Maximum atomic spin moment and band gap of single layers

Below are the maximum atomic spin moment and band gap of 11 single layers. The values come from HSE06 calculations done in VASP 6.6.1, not from measurement. We did not relax the structures with the same method: that step was done with PBE.

```
crystal     max. spin moment of an atom (μB)  band gap (eV)
FeI2                                   3.610           0.00
MnPTe3                                 4.368           0.00
CrS2                                   2.835           0.00
CrBi2Te2S2                             3.904           0.00
V2TeSe3                                1.396           0.40
VTeSe                                  1.376           0.41
MnBi2Te2S2                             4.487           1.09
MnI2                                   4.536           3.34
MnBr2                                  4.574           4.23
MnCl2                                  4.583           4.75
MnF2                                   4.655           4.90
```

- In most cases, the crystal with the larger band gap also has the larger maximum atomic spin moment.
- Against the tendency, the maximum atomic spin moment of VTeSe is smaller than that of MnPTe3 (1.376 μB against 4.368 μB), even though VTeSe has the larger band gap (0.41 eV against 0.00 eV).
- If we take only the 6 crystals that contain manganese, the mean maximum atomic spin moment is 4.534 μB, compared with 2.624 μB for the remaining ones.
- MnF2 has the largest maximum atomic spin moment in the table, 4.655 μB, and VTeSe the smallest, 1.376 μB.